**Calculated formation energy and mean nearest-neighbour distance for crystals of space group Pm that contain arsenic**

Listed are 9 crystals of space group Pm that contain arsenic with their formation energy and mean nearest-neighbour distance, all calculated with PBE+D3(BJ) as implemented in VASP 6.6.1.

| crystal | formation energy (eV/atom) | mean nearest-neighbour distance (Å) |
|---|---|---|
| Al3B5As8 | 0.193 | 2.1110 |
| GaAsSe2S2 | −0.177 | 2.4629 |
| TaPtAs2Cl2 | −0.443 | 2.4865 |
| ScVAs2Br2 | −0.757 | 2.5065 |
| Sb7AsS12 | −0.357 | 2.5140 |
| TaPtAs2Br2 | −0.336 | 2.5786 |
| TaPtAs2I2 | −0.241 | 2.6274 |
| BiSb4As3Te6Se6 | −0.153 | 2.8503 |
| Bi2SbAsTe5Se | −0.152 | 2.9511 |

The table gives no sign of a systematic relation between mean nearest-neighbour distance and formation energy. The formation energy ranges from −0.757 eV/atom for ScVAs2Br2 to 0.193 eV/atom for Al3B5As8. ScVAs2Br2 and Sb7AsS12 nearly match in mean nearest-neighbour distance, at 2.5065 Å and 2.5140 Å, while their formation energies of −0.757 eV/atom and −0.357 eV/atom are well apart. In TaPtAs2Cl2 −0.443 eV/atom, TaPtAs2Br2 −0.336 eV/atom, TaPtAs2I2 −0.241 eV/atom, one element moves down its group and the formation energy rises throughout. The calculations cover crystals that may never have been made. They do not show which of them can be prepared.